Calculated outward shift of the neighbours and maximum shift of a host atom for point defects in crystals that contain aluminium

This file covers 9 point defects in crystals that contain aluminium. Their outward shift of the neighbours and maximum shift of a host atom are results of calculations with LDA in VASP, not measured values.

```json
[
  {"crystal": "NbAlRu2", "crystal structure": "P4/mmm", "defect": "Ru vacancy, cell of 31 atoms", "mean outward shift of neighbours (Å)": -0.035, "max. shift of a host atom (Å)": 0.10},
  {"crystal": "Y2Sc3AlN6", "crystal structure": "P3m1", "defect": "Y vacancy (site 2 of 2), cell of 35 atoms", "mean outward shift of neighbours (Å)": 0.158, "max. shift of a host atom (Å)": 0.16},
  {"crystal": "Al5Ni2Cu2Pt", "crystal structure": "P3m1", "defect": "Al-on-Cu antisite (next to 7 Al, 3 Cu and 1 Pt), cell of 30 atoms", "mean outward shift of neighbours (Å)": 0.061, "max. shift of a host atom (Å)": 0.19},
  {"crystal": "Al5InN6", "crystal structure": "P3m1", "defect": "Al vacancy (site 2 of 5), cell of 47 atoms", "mean outward shift of neighbours (Å)": 0.175, "max. shift of a host atom (Å)": 0.27},
  {"crystal": "Al2In2As3P", "crystal structure": "R3m", "defect": "As vacancy (next to 1 Al and 3 In), cell of 31 atoms", "mean outward shift of neighbours (Å)": -0.240, "max. shift of a host atom (Å)": 0.35},
  {"crystal": "CsAlO2", "crystal structure": "Fd-3m", "defect": "Cs vacancy, cell of 31 atoms", "mean outward shift of neighbours (Å)": -0.079, "max. shift of a host atom (Å)": 0.45},
  {"crystal": "AlGaSbAs", "crystal structure": "P3m1", "defect": "Al vacancy, −2% biaxial strain in the (0001) plane, cell of 35 atoms", "mean outward shift of neighbours (Å)": -0.328, "max. shift of a host atom (Å)": 0.46},
  {"crystal": "Al3GaAsP3", "crystal structure": "R3m", "defect": "P vacancy (next to 1 Al and 3 Ga), cell of 31 atoms", "mean outward shift of neighbours (Å)": -0.141, "max. shift of a host atom (Å)": 0.48},
  {"crystal": "ZrHfAl", "crystal structure": "Ima2", "defect": "Zr vacancy, cell of 23 atoms", "mean outward shift of neighbours (Å)": -0.087, "max. shift of a host atom (Å)": 1.55}
]
```

As a tendency, the outward shift of the neighbours is smaller for crystals whose maximum shift of a host atom is larger. The Al vacancy in Al5InN6 and the Ru vacancy in NbAlRu2 run against the tendency: with a maximum shift of a host atom of 0.27 Å against 0.10 Å, the Al vacancy in Al5InN6 has the larger maximum shift of a host atom, whereas its outward shift of the neighbours, 0.175 Å against −0.035 Å, is larger. The maximum shift of a host atom ranges from 0.10 Å for the Ru vacancy in NbAlRu2 to 1.55 Å for the Zr vacancy in ZrHfAl.